Calculated maximum zone-centre phonon frequencies without LO shift for crystals of space group Pmmm that contain germanium

Calculated with PBEsol in GPAW: maximum zone-centre phonon frequencies without LO shift for 6 crystals of space group Pmmm that contain germanium. Mean atomic mass is not a calculated result. It follows from the formula.

```
crystal    mean atomic mass (u)  max. phonon at Γ, no LO shift (cm⁻¹)
CsGeI2Br                 107.85                                   142
Zr2SiGe                   70.79                                   329
TiVGe2                    61.02                                   363
Ta2SiGe                  115.65                                   363
Ti2SiGe                   49.11                                   368
Si2GeSnO8                 31.29                                   889
```

- Of all entries, Si2GeSnO8 has the highest maximum zone-centre phonon frequency without LO shift, 889 cm⁻¹, and CsGeI2Br the lowest maximum zone-centre phonon frequency without LO shift, 142 cm⁻¹.
- Maximum zone-centre phonon frequency without LO shift tends to be lower where mean atomic mass is higher.
- Ta2SiGe and Zr2SiGe go against this: Ta2SiGe has the higher mean atomic mass (115.65 u against 70.79 u) but the higher maximum zone-centre phonon frequency without LO shift (363 cm⁻¹ against 329 cm⁻¹).